## Computed densities of states near the Fermi level for a set of crystals that contain tungsten

The table below lists the densities of states near the Fermi level of 14 crystals that contain tungsten, calculated with optB88-vdW in CP2K. The calculations were performed on structures that had been relaxed with r2SCAN beforehand. Unlike the other columns, the mean atomic mass is not a result of the calculations but is obtained from the formula of each crystal.

\begin{tabular}{lrr}
\hline
crystal & mean atomic mass (u) & DOS within 0.2 eV of the Fermi level (states/eV per atom) \\
\hline
WMo3N4 (C2/m) & 66 & 0.440 \\
WP2 (C2/m) & 82 & 0.306 \\
Nb2W2CN3 (P3m1) & 76 & 0.265 \\
Ta3W2N5 (Amm2) & 98 & 0.364 \\
ZrTi2WSi4 (Pmmm) & 60 & 0.610 \\
W3Mo2 (Fmmm) & 149 & 0.554 \\
W4MoN5 (P-6m2) & 90 & 0.544 \\
Ta2W3C2N3 (Amm2) & 98 & 0.196 \\
W2Si3Ge (Amm2) & 87 & 0.120 \\
WSiC2 (P-4m2) & 59 & 0.474 \\
Ti2VWSi4 (Pmm2) & 55 & 0.570 \\
Ti2WMoSi4 (Pmm2) & 61 & 0.474 \\
WMoSi4 (P4/mmm) & 65 & 0.083 \\
W5Mo (Cmmm) & 169 & 0.516 \\
\hline
\end{tabular}

For the crystals listed, mean atomic mass and density of states near the Fermi level appear to be unrelated, at least in any clear way. Averaged over the 3 crystals that contain titanium, the density of states near the Fermi level is 0.551 states/eV per atom. The remaining crystals average 0.351 states/eV per atom. For WMo3N4 the mean atomic mass is 66 u, for WMoSi4 it is 65 u, practically the same. Their density of states near the Fermi level, however, is 0.440 states/eV per atom and 0.083 states/eV per atom respectively. The density of states near the Fermi level ranges from 0.083 states/eV per atom for WMoSi4 to 0.610 states/eV per atom for ZrTi2WSi4.